## Computed density and density of states near the Fermi level for crystals that contain nitrogen

Calculations with MS0 in VASP have now been completed for 11 crystals that contain nitrogen, and the table presents the resulting density and density of states near the Fermi level. It should be stated that the mean atomic mass follows from the formula alone and is not a calculated quantity.

| crystal | mean atomic mass (u) | density (g/cm³) | DOS within 0.2 eV of the Fermi level (states/eV per atom) |
|---|---|---|---|
| Zr4CN3 (Cmmm) | 52.4 | 7.078 | 0.28 |
| Hf2N (Pnnm) | 123.7 | 13.651 | 0.44 |
| Si4CN3 (Cmmm) | 20.8 | 3.803 | 0.23 |
| Nb4CN3 (Cmmm) | 53.2 | 8.155 | 0.36 |
| Ga2In2AsN3 (R3m) | 60.8 | 6.245 | 0.07 |
| Zr2N (Pnnm) | 65.5 | 6.760 | 0.46 |
| LaZrN2 (R-3m) | 64.5 | 7.382 | 0.26 |
| Ti4CN3 (Cmmm) | 30.7 | 5.258 | 0.35 |
| Hf4CN3 (Cmmm) | 96.0 | 13.705 | 0.25 |
| YZrN2 (R-3m) | 52.0 | 6.578 | 0.23 |
| LuZrN2 (R-3m) | 73.6 | 9.735 | 0.23 |

The highest density in the table belongs to Hf4CN3 (13.705 g/cm³), the lowest to Si4CN3 (3.803 g/cm³). On the whole, density and mean atomic mass move in the same direction across the table, although individual crystals depart from this. This does not hold for Nb4CN3 and Zr2N. The density is 8.155 g/cm³ for Nb4CN3 and 6.760 g/cm³ for Zr2N, while the mean atomic mass is 53.2 u and 65.5 u, so the mean atomic mass of Nb4CN3 is lower. The lower density of Zr2N relative to Nb4CN3, despite its heavier atoms, is explained by its volume per atom of 16.09 Å³, compared with 10.83 Å³ for Nb4CN3. Likewise, Zr4CN3 has a higher density than Ga2In2AsN3 (7.078 g/cm³ and 6.245 g/cm³, respectively), while the mean atomic mass of Zr4CN3, 52.4 u, is lower than the value of 60.8 u found for Ga2In2AsN3. Its heavier atoms notwithstanding, Ga2In2AsN3 is less dense than Zr4CN3. The explanation lies in the volume per atom, which is 16.15 Å³ for Ga2In2AsN3 and 12.29 Å³ for Zr4CN3. The series Ti4CN3 5.258 g/cm³, Zr4CN3 7.078 g/cm³, Hf4CN3 13.705 g/cm³ differs only in one element, taken from successive rows of the same group. Its density rises throughout.